For 8 crystals that contain nitrogen I computed the Poisson's ratio, longitudinal speed of sound and mean nearest-neighbour distance with PET-OMat-S+D3(BJ) in UPET 0.3.1. The table gives the results. Unlike the other columns, the mean atomic mass follows directly from the formula.

| crystal | structure | Poisson's ratio | longitudinal speed of sound (km/s) | mean atomic mass (u) | mean nearest-neighbour distance (Å) |
|---|---|---|---|---|---|
| Sc6AlInN8 | Pmmm | 0.22 | 8.965 | 33 | 2.1734 |
| Si5CN8 | I-4 | 0.23 | 12.026 | 19 | 1.6436 |
| YAlIn2N4 | Ama2 | 0.33 | 5.956 | 50 | 2.0135 |
| Hf3Si3N8 | P-6 | 0.37 | 5.502 | 52 | 1.8280 |
| Sc2GaIn2N5 | Cm | 0.26 | 7.004 | 46 | 2.2097 |
| Ga3In2N5 | R3m | 0.27 | 6.287 | 51 | 1.9866 |
| Al2Ga9InN12 | P31m | 0.24 | 7.455 | 40 | 1.9408 |
| GaIn2N3 | I-4m2 | 0.30 | 5.830 | 57 | 2.0734 |

Crystals with a higher longitudinal speed of sound mostly have a lower Poisson's ratio. Compared with Sc6AlInN8, Si5CN8 has a higher longitudinal speed of sound (12.026 km/s against 8.965 km/s) and still a Poisson's ratio that is higher (0.23 against 0.22). Hf3Si3N8 has the highest Poisson's ratio in the table (0.37), and Sc6AlInN8 has the lowest Poisson's ratio (0.22).